This table holds the density, mean nearest-neighbour distance, band gap and formation energy that I calculated for 15 crystals that contain lead. The calculations were done with r2SCAN+rVV10 in VASP.

```
crystal             density (g/cm³)  mean nearest-neighbour distance (Å)  band gap (eV)  formation energy (eV/atom)
AlPb3 (Cu3Au type)             9.56                                3.416          0.000                        0.21
Na2InPb (F-43m)                5.71                                3.263          0.000                       −0.18
PbI2 (R-3m)                    5.99                                3.233          2.609                       −1.01
Pb4Se3S (P4/mmm)               8.03                                3.025          0.524                       −0.68
Lu2Pd2Pb (P4/mbm)             12.11                                2.851          0.000                       −0.87
Ge3PbTe4 (Pm)                  6.62                                2.813          0.283                       −0.12
GePb3Se4 (C2/m)                6.96                                2.655          0.193                       −0.37
PbSnS2 (Amm2)                  6.52                                2.636          0.734                       −0.63
HgPbS2 (R3m)                   7.34                                2.597          1.048                       −0.39
CdPbO2 (P4/nmm)                8.73                                2.258          1.548                       −1.15
Ge5PbC2 (P3m1)                 6.11                                2.205          0.000                        1.16
Pb3O4 (P2_1/c)                 8.87                                2.184          2.377                       −1.18
MgPbO2 (P4/nmm)                6.18                                2.146          2.267                       −1.97
GePb5O8 (P-1)                  9.21                                2.043          2.627                       −1.38
PbHCl2 (P2_1/c)                4.53                                1.981          1.020                       −0.69
```

- Crystals with a higher formation energy mostly have a smaller band gap.
- An exception is HgPbS2: its formation energy (−0.39 eV/atom) is higher than that of Lu2Pd2Pb (−0.87 eV/atom), yet its band gap (1.048 eV) is larger than that of Lu2Pd2Pb (0.000 eV).
- Among the entries, 4 crystals contain oxygen. Their mean band gap comes to 2.205 eV, while the remaining crystals give 0.583 eV.